**Calculated maximum zone-centre phonon frequency without LO shift and mean nearest-neighbour distance of crystals of space group Immm**

Calculations with PBEsol in the unnamed plane-wave code gave the maximum zone-centre phonon frequency without LO shift and mean nearest-neighbour distance shown here. The set covers 12 crystals of space group Immm.

| crystal | max. phonon at Γ, no LO shift (cm⁻¹) | mean nearest-neighbour distance (Å) |
|---|---|---|
| Li2NiO2 | 617 | 1.90 |
| Ge3SnO8 | 819 | 1.90 |
| SrY2CoO5 | 847 | 2.17 |
| Sn3Se2S | 172 | 2.91 |
| Ge3SeS2 | 212 | 2.68 |
| Y2TaN3O | 777 | 2.05 |
| Y2Sc3N5 | 611 | 2.27 |
| VNi2 | 278 | 2.49 |
| NbCu2 | 232 | 2.60 |
| Sn3SeS2 | 195 | 2.88 |
| TiMo3 | 304 | 2.68 |
| La5As4P | 233 | 3.03 |

In most cases, where the maximum zone-centre phonon frequency without LO shift is higher, the mean nearest-neighbour distance is smaller. Not all pairs follow the trend. SrY2CoO5 has a higher maximum zone-centre phonon frequency without LO shift than Li2NiO2 (847 cm⁻¹ vs. 617 cm⁻¹). Its mean nearest-neighbour distance is larger, though: 2.17 Å vs. 1.90 Å. Among the 4 crystals that contain oxygen, the mean maximum zone-centre phonon frequency without LO shift is 765 cm⁻¹. Among the others it is 280 cm⁻¹.